### Density and formation energy of crystals that contain tin

The following table gives calculated density and formation energy for 15 crystals that contain tin. The calculations used r2SCAN and were carried out in the unnamed plane-wave code.

```
crystal,structure,density (g/cm³),formation energy (eV/atom)
Nb3SnPb2O9,P-3m1,7.9,-2.1158
CaSn3S4,Pm-3m,4.5,-0.9326
CuPd5Sn6,P-3m1,9.1,-0.4124
Sn3Se2S,Immm,5.7,-0.4035
ZnSnAs2,I-42d,5.5,-0.2651
In3Au2Sn,R-3m,9.9,-0.2555
CdSnP2,I-42d,4.8,-0.1796
MgSn2Sb2,R-3m,5.9,-0.1130
SnSe,CsCl type,6.7,-0.1078
CoNi3Cu2Sn6,P-3m1,8.5,-0.0815
SiGe2Sn,Imm2,4.9,0.0827
Si2Sn,C2/m,4.0,0.1045
Ga3Cu3Sn2,P4mm,7.6,0.1748
Sn7C,P-43m,5.9,0.4096
Ge3SnC4,R-3m,5.9,0.6210
```

The density and the formation energy of these crystals do not follow each other in any clear way. The formation energy spans a range from -2.1158 eV/atom for Nb3SnPb2O9 up to 0.6210 eV/atom for Ge3SnC4.